### Mean nearest-neighbour distance and surface energy of films with (100) faces

I calculated mean nearest-neighbour distance and surface energy for 7 films with (100) faces with PET-OMat-S, using UPET. The results are collected in the table below.

| crystal | crystal structure | film | mean nearest-neighbour distance (Å) | surface energy (J/m²) |
|---|---|---|---|---|
| YFe2B2(100) | I4/mmm | 3.6 Å | 2.04 | 2.2 |
| NbAl2Ni(100) | I-4m2 | 3.8 Å | 2.53 | 1.6 |
| Hf4N3(100) | I4/mmm | 4.5 Å | 2.23 | 1.6 |
| Nb4N3(100) | I4/mmm | 4.4 Å | 2.15 | 1.4 |
| Ti2In5(100) | P4/mbm | 9.9 Å | 2.93 | 1.0 |
| AlGa2P3(100) | C2 | 17.3 Å | 2.37 | 0.8 |
| ThBi2(100) | P4/nmm | 9.0 Å | 3.22 | 0.8 |

In most cases a higher surface energy goes along with a smaller mean nearest-neighbour distance. An exception is NbAl2Ni(100): its surface energy (1.6 J/m²) is higher than that of Nb4N3(100) (1.4 J/m²), yet its mean nearest-neighbour distance (2.53 Å) is larger than that of Nb4N3(100) (2.15 Å).